Point defects in crystals that contain tellurium: computed substitution energy, change in volume per atom, distance to the site's neighbours and density of states near the Fermi level

Collected here are the substitution energy, change in volume per atom, distance to the site's neighbours and density of states near the Fermi level of 8 point defects in crystals that contain tellurium, as obtained from HSE06 calculations in the unnamed code.

| crystal | crystal structure | defect | substitution energy (eV) | change in volume (%) | mean distance to neighbours (Å) | DOS within 0.4 eV of the Fermi level (states/eV per atom) |
|---|---|---|---|---|---|---|
| InTe | rock salt | Pb-doped, cell of 32 atoms | -0.009 | 1.03 | 3.173 | 0.4 |
| Hf5Te4 | I4/m | I-doped, cell of 27 atoms | 1.217 | -0.11 | 2.973 | 0.4 |
| PdTe | NiAs type | Cl-doped, cell of 32 atoms | 0.320 | -0.46 | 2.884 | 0.4 |
| GeSn2Te4 | P-1 | Al-doped, cell of 35 atoms | -0.562 | -0.53 | 2.876 | 0.3 |
| La4InTe3 | I4/mmm | Zn-doped, cell of 32 atoms | 0.847 | -0.76 | 3.189 | 0.4 |
| ZrTe | WC type | Se-doped, cell of 36 atoms | -0.660 | -0.88 | 2.825 | 0.1 |
| ScInTe2 | R3m | Sb-doped, cell of 28 atoms | 1.368 | -0.98 | 2.958 | 0.1 |
| GaTe | rock salt | Se-doped, cell of 32 atoms | -0.166 | -1.13 | 2.829 | 0.3 |

- With 1.368 eV, Sb-doped ScInTe2 shows the highest substitution energy of the set, whereas Se-doped ZrTe, at -0.660 eV, shows the lowest substitution energy.
- A tendency can be seen for the substitution energy to be higher in crystals whose distance to the site's neighbours is larger.
- For Pb-doped InTe and Sb-doped ScInTe2 the tendency does not hold. With 3.173 Å, the distance to the site's neighbours of Pb-doped InTe is larger than the 2.958 Å of Sb-doped ScInTe2, yet its substitution energy, -0.009 eV, is lower than 1.368 eV.

Only neutral defects are treated. For their energies, atoms are exchanged with the pure elements.